# Oxygen vacancies in crystals that contain oxygen: outward shift of the neighbours and maximum shift of a host atom

In this experiment the outward shift of the neighbours and maximum shift of a host atom of 15 oxygen vacancies in crystals that contain oxygen were computed with SevenNet-l3i5, and SevenNet 0.13.0 was used for all runs. The table collects the results.

```
crystal     crystal structure                                                     defect  mean outward shift of neighbours (Å)  max. shift of a host atom (Å)
Sc2O3                    C2/m                  O vacancy (site 1 of 5), cell of 44 atoms                                  0.15                           0.25
AlInO3               P6_3/mmc                  O vacancy (4-fold site), cell of 29 atoms                                  0.25                           0.25
HfTi3O8                  P2/m                  O vacancy (site 3 of 4), cell of 23 atoms                                  0.19                           0.22
Si3GeO8                  Cmmm                  O vacancy (site 1 of 3), cell of 23 atoms                                 −0.17                           0.70
CrO2                 P4_2/mnm                                O vacancy, cell of 23 atoms                                  0.18                           0.23
SrWO4                  I4_1/a                                O vacancy, cell of 23 atoms                                  0.09                           0.28
LiAlAs2O7                  C2  O vacancy (next to 1 Al, 1 As and 1 Li), cell of 32 atoms                                  0.16                           0.72
MgZn5O6                  C222                 O vacancy (next to 4 Zn), cell of 23 atoms                                 −0.20                           0.23
ScAlGa6O12                 P1                O vacancy (site 11 of 12), cell of 39 atoms                                 −0.02                           0.42
In2O3                    Pbcn                  O vacancy (site 1 of 2), cell of 39 atoms                                  0.00                           0.17
BiSbO4                   C2/c                  O vacancy (3-fold site), cell of 35 atoms                                  0.16                           0.53
MgZn2O3                  P3m1                  O vacancy (site 4 of 6), cell of 35 atoms                                 −0.24                           0.25
BiSbAs2O10                P-1                  O vacancy (site 2 of 5), cell of 27 atoms                                 −0.17                           0.30
ScGa2InO6                  R3                  O vacancy (site 2 of 2), cell of 39 atoms                                 −0.05                           0.61
HfTiGe2O8                Immm        O vacancy (next to 2 Ge and 1 Ti), cell of 35 atoms                                  0.15                           0.42
```

Between the maximum shift of a host atom and the outward shift of the neighbours, no consistent trend can be seen here. No crystal here exceeds the O vacancy in LiAlAs2O7 in maximum shift of a host atom, which reaches 0.72 Å, and none falls below the O vacancy in In2O3, which comes to 0.17 Å.